## Volume per atom and density for crystals of two elements

Calculated values of volume per atom and density are reported here for 11 crystals of two elements. They were obtained with SIESTA at the LDA level. The mean atomic mass listed in the table is not a calculated quantity but follows directly from the chemical formula.

```
crystal   structure  volume per atom (Å³)  mean atomic mass (u)  density (g/cm³)
CuCl2      fluorite                 17.86                    45              4.2
BaSi2        P4_332                 24.32                    64              4.4
GeSe      rock salt                 21.85                    76              5.8
NbS          I4_1md                 14.97                    62              6.9
AlCu2        I4/mmm                 11.81                    51              7.2
FeSe2          Pnnm                 15.94                    71              7.4
CoAs2          Pnnm                 14.96                    70              7.7
WO2             R3m                 10.87                    72             11.0
OsO2         rutile                 10.33                    74             11.9
Ag3Ir    Cu3Au type                 15.45                   129             13.9
IrRu         P4/mmm                 13.45                   147             18.1
```

Crystals with a higher density generally have a smaller volume per atom, although the trend is not without exceptions. Ag3Ir and AlCu2 provide a counterexample. The density of Ag3Ir is higher (13.9 g/cm³ against 7.2 g/cm³), but the volume per atom of Ag3Ir is larger (15.45 Å³ against 11.81 Å³). The higher density of Ag3Ir relative to AlCu2, despite its larger volume per atom, follows from its greater mean atomic mass, 129 u compared with 51 u. Since density is mean atomic mass over volume per atom, the heavier atoms more than offset the extra volume. The values of volume per atom span the interval between 10.33 Å³, for OsO2, and 24.32 Å³, for BaSi2.